## Band gap and maximum atomic spin moment of sheets that contain chlorine

We ran PBE calculations in GPAW for 6 sheets that contain chlorine. The table gives the resulting band gap and maximum atomic spin moment for each of them. The structures used here come from an earlier relaxation with rev-vdW-DF2.

| crystal | form | band gap (eV) | max. spin moment of an atom (μB) |
|---|---|---|---|
| TiNiCl6 | 2 layers | 1.315 | 1.4 |
| Fe2PCl | 2 layers | 0.000 | 2.1 |
| CoCl2 | 2 layers | 0.304 | 2.5 |
| CdFeCl4 | 2 layers | 0.000 | 3.4 |
| FeCl2 | 2 layers | 0.000 | 3.4 |
| MnSnCl6 | single layer | 1.160 | 4.4 |

Splitting the table helps here: the 3 crystals that contain iron have an average band gap of 0.000 eV, the other crystals one of 0.926 eV. There is no clear connection between the maximum atomic spin moment and the band gap of these crystals.